The effective electron mass, volume per atom and effective hole mass of crystals of 5 elements

Here we compare 14 crystals of 5 elements by their effective electron mass, volume per atom and effective hole mass. The values are not measured but calculated, with HSE06 in the unnamed plane-wave code.

```json
[
  {"crystal": "CuAgHgSnSe4 (I-4)", "electron mass (mₑ)": 0.04, "volume per atom (Å³)": 26.511, "hole mass (mₑ)": 0.13},
  {"crystal": "ZnAu2SnSe3S (Cm)", "electron mass (mₑ)": 0.12, "volume per atom (Å³)": 25.318, "hole mass (mₑ)": 0.17},
  {"crystal": "ZnCu2GeTeSe3 (P1)", "electron mass (mₑ)": 0.11, "volume per atom (Å³)": 23.429, "hole mass (mₑ)": 0.27},
  {"crystal": "ZnAg2SnSe3S (Cm)", "electron mass (mₑ)": 0.12, "volume per atom (Å³)": 25.726, "hole mass (mₑ)": 0.28},
  {"crystal": "Cu2HgSiSe3S (Cm)", "electron mass (mₑ)": 0.14, "volume per atom (Å³)": 21.937, "hole mass (mₑ)": 0.33},
  {"crystal": "CdCu2SnSeS3 (Cm)", "electron mass (mₑ)": 0.14, "volume per atom (Å³)": 22.309, "hole mass (mₑ)": 0.33},
  {"crystal": "AlTlCu2SeS3 (P1)", "electron mass (mₑ)": 0.17, "volume per atom (Å³)": 21.246, "hole mass (mₑ)": 0.39},
  {"crystal": "CdCu2SnSe2S2 (Fmm2)", "electron mass (mₑ)": 0.12, "volume per atom (Å³)": 23.127, "hole mass (mₑ)": 0.46},
  {"crystal": "Y4Cu4Se3SO4 (I4mm)", "electron mass (mₑ)": 0.28, "volume per atom (Å³)": 16.184, "hole mass (mₑ)": 0.61},
  {"crystal": "Al6Ag2AsP3Te4 (Fmm2)", "electron mass (mₑ)": 0.39, "volume per atom (Å³)": 25.552, "hole mass (mₑ)": 0.62},
  {"crystal": "Cu4SeC4S3N4 (R3m)", "electron mass (mₑ)": 0.50, "volume per atom (Å³)": 18.552, "hole mass (mₑ)": 0.65},
  {"crystal": "Y4Cu4SeS3O4 (I4mm)", "electron mass (mₑ)": 0.33, "volume per atom (Å³)": 15.570, "hole mass (mₑ)": 0.71},
  {"crystal": "GaAg2BSe2S2 (C2)", "electron mass (mₑ)": 0.18, "volume per atom (Å³)": 20.409, "hole mass (mₑ)": 0.74},
  {"crystal": "TiZnCu2Se2S2 (Fmm2)", "electron mass (mₑ)": 1.13, "volume per atom (Å³)": 20.715, "hole mass (mₑ)": 0.84}
]
```

On the whole, the volume per atom is smaller where the effective hole mass is larger, though the tendency is not without exceptions. Not every pair fits, however. For Al6Ag2AsP3Te4 and Cu2HgSiSe3S the effective hole mass is 0.62 mₑ and 0.33 mₑ, and the volume per atom is 25.552 Å³ and 21.937 Å³, so the larger effective hole mass here goes with the larger volume per atom. Dividing the table into the 5 crystals that contain tin and those that do not gives mean volume per atom values of 24.598 Å³ and 20.399 Å³ respectively.